# Volume per atom and band gap of crystals that contain oxygen

For 12 crystals that contain oxygen we calculated the volume per atom and band gap with PBEsol, using SIESTA 5.4.2, and collected the results in the table below.

```
crystal             volume per atom (Å³)  band gap (eV)
ZrSi2GeO8 (P2/m)                     9.5          1.337
AlInO3 (R-3c)                       10.0          1.959
Hf2TiNbO8 (I-4m2)                   10.2          0.000
GaCuSiSnO6 (R3)                     10.3          0.000
LiLuO2 (R-3m)                       11.5          4.014
KNaNb2O6 (R3m)                      12.6          1.934
LiZr2AlO6 (P4/mmm)                  13.1          0.000
ReO3 (ReO3 type)                    13.3          0.000
ZnCdO2 (Cm)                         13.9          0.000
Ta2PbO6 (P-31m)                     14.4          2.614
YNbO4 (Imm2)                        21.8          3.761
Rb2Sn2O3 (R-3m)                     23.1          1.010
```

Within this set, there is no clear link between band gap and volume per atom. The largest volume per atom here is that of Rb2Sn2O3, 23.1 Å³, and the smallest is that of ZrSi2GeO8, 9.5 Å³.